Results for point defects in crystals that contain nickel: maximum shift of a host atom, outward shift of the neighbours, defect formation energy and density of states near the Fermi level

Here you find 7 point defects in crystals that contain nickel, each with its maximum shift of a host atom, outward shift of the neighbours, defect formation energy and density of states near the Fermi level. These numbers come from LDA calculations run in CP2K.

```
crystal   crystal structure                               defect  max. shift of a host atom (Å)  mean outward shift of neighbours (Å)  defect formation energy (eV)  DOS within 0.4 eV of the Fermi level (states/eV per atom)
CoNiSi4                R-3m  Co-on-Ni antisite, cell of 24 atoms                            0.0                                -0.026                          -0.3                                                        0.2
CoNi3Si8              Pm-3m         Si vacancy, cell of 23 atoms                            0.1                                 0.039                           1.8                                                        0.3
NiB                    Cmcm          B vacancy, cell of 23 atoms                            0.1                                -0.027                           0.3                                                        0.3
TiNiSi2              P4/mmm         Ni vacancy, cell of 31 atoms                            0.3                                -0.007                           1.0                                                        0.5
NiAs              NiAs type  As-on-Ni antisite, cell of 32 atoms                            0.1                                 0.107                           2.8                                                        0.5
NiTe2             CdI2 type         Te vacancy, cell of 26 atoms                            0.2                                 0.176                           1.5                                                        0.6
NiS2                   Pa-3   Ni-on-S antisite, cell of 24 atoms                            0.2                                 0.046                           0.6                                                        0.7
```

The Ni-on-S antisite in NiS2 has the highest density of states near the Fermi level of all entries (0.7 states/eV per atom), while the Co-on-Ni antisite in CoNiSi4 has the lowest (0.2 states/eV per atom). In most cases, the crystal with the higher density of states near the Fermi level also has the larger maximum shift of a host atom.

This does not hold for the Te vacancy in NiTe2 and the Ni vacancy in TiNiSi2. The density of states near the Fermi level of the Te vacancy in NiTe2 is higher (0.6 states/eV per atom against 0.5 states/eV per atom), but its maximum shift of a host atom of 0.2 Å is smaller than the 0.3 Å of the Ni vacancy in TiNiSi2. The mean density of states near the Fermi level is 0.3 states/eV per atom for the 3 crystals that contain silicon and 0.5 states/eV per atom for all others.